The table below gives the volume per atom and density of 7 crystals that contain zirconium, calculated with BEEF-vdW in VASP. One column is not a result of the calculations at all: the mean atomic mass is given by the formula.

```
crystal     structure  volume per atom (Å³)  mean atomic mass (u)  density (g/cm³)
Zr2N        CdI2 type                  16.5                 65.48            6.606
ZrB2           P6/mmm                  10.3                 37.61            6.077
ZrWN2             P-6                  11.9                 75.77           10.554
ZrCdCu2Te4       Aem2                  32.0                105.14            5.451
ZrO2         P4_2/nmc                  11.7                 41.07            5.827
Zr3Te2Se         Cmcm                  23.0                101.31            7.308
Zr5CdPb3     P6_3/mcm                  23.3                132.24            9.433
```

In most cases, going to a crystal with a higher mean atomic mass also brings a larger volume per atom. A counterexample is ZrWN2, which has a higher mean atomic mass than Zr2N (75.77 u against 65.48 u) and still a volume per atom that is smaller (11.9 Å³ against 16.5 Å³).